For 15 point defects in crystals that contain tin the calculated outward shift of the neighbours and maximum shift of a host atom are given below. The calculations used PET-OMAD-S and were run in UPET.

| crystal | crystal structure | defect | mean outward shift of neighbours (Å) | max. shift of a host atom (Å) |
|---|---|---|---|---|
| CdSn2Te3 | P-3m1 | Te-on-Cd antisite, cell of 24 atoms | 0.11 | 0.110 |
| Si5GeSn2 | R3m | Sn-on-Ge antisite, cell of 32 atoms | 0.11 | 0.120 |
| SiGe2Sn | R3m | Ge vacancy (next to 1 Si and 3 Sn), cell of 27 atoms | -0.44 | 0.519 |
| CuSnPF | P4/mmm | P vacancy, cell of 31 atoms | 0.15 | 1.256 |
| Si3Ge3Sn2C2 | R3m | Ge-on-Sn antisite (4-fold site), cell of 30 atoms | -0.18 | 0.197 |
| SnPb6Se7 | I4/mmm | Pb vacancy (site 2 of 3), cell of 27 atoms | 0.02 | 0.393 |
| Ge5Sn3 | P-43m | Sn vacancy, cell of 31 atoms | -0.60 | 0.629 |
| Si2GeSn | P-4m2 | Si vacancy, +2% biaxial strain in the (001) plane, cell of 31 atoms | -0.33 | 0.523 |
| SnPb3Se4 | Pm-3m | Sn-on-Se antisite (next to 4 Pb and 2 Sn), cell of 32 atoms | 0.01 | 0.019 |
| AuPtSn8 | C222 | Au-on-Sn antisite (site 2 of 2), cell of 30 atoms | -0.04 | 0.231 |
| PtSn | NiAs type | Sn vacancy, cell of 31 atoms | 0.05 | 0.072 |
| Si3Ge4Sn | Cm | Si-on-Ge antisite (site 6 of 8), cell of 32 atoms | -0.03 | 0.038 |
| Hf2SnS6 | – | S vacancy (next to 1 Hf and 2 Sn), sheet, cell of 26 atoms | 0.10 | 0.473 |
| Cu2Ag10Sn3Sb | Pm | Ag vacancy (site 7 of 10), cell of 31 atoms | -0.04 | 0.260 |
| Sn4Se3S5 | R3m | Se-on-S antisite (site 1 of 3), cell of 24 atoms | 0.01 | 0.024 |

Of all entries, the P vacancy in CuSnPF shows the largest outward shift of the neighbours (0.15 Å) and the Sn vacancy in Ge5Sn3 the smallest (-0.60 Å). Knowing the maximum shift of a host atom of a crystal here says little about its outward shift of the neighbours.